The table collects the calculated mean nearest-neighbour distances of 9 crystals that contain silver, obtained with PET-OMAD-S as implemented in UPET 0.3.1. No calculation is required for the mean atomic mass, which is determined by the formula.

```
crystal        structure  mean nearest-neighbour distance (Å)  mean atomic mass (u)
TlAgTe              Pnma                               2.9401                   147
InAg                P4mm                               2.9301                   111
CuAg11Sn4           Fmm2                               2.8736                   108
MgAg3           P6_3/mmc                               2.8730                    87
Ag3Pd         Cu3Au type                               2.8302                   108
AgPt              P4/nmm                               2.7624                   151
In3AgSbAsSe2          Pm                               2.6408                   101
ScAgO3            P6_3cm                               2.0378                    40
LiAgB2C2            Imm2                               1.8664                    27
```

Crystals with a higher mean atomic mass tend to have a larger mean nearest-neighbour distance as well. One deviation is seen for AgPt compared with CuAg11Sn4: the mean atomic mass is higher for AgPt (151 u) than for CuAg11Sn4 (108 u), whereas the mean nearest-neighbour distance of AgPt (2.7624 Å) is smaller than that of CuAg11Sn4 (2.8736 Å). The mean nearest-neighbour distance is largest for TlAgTe (2.9401 Å) and smallest for LiAgB2C2 (1.8664 Å).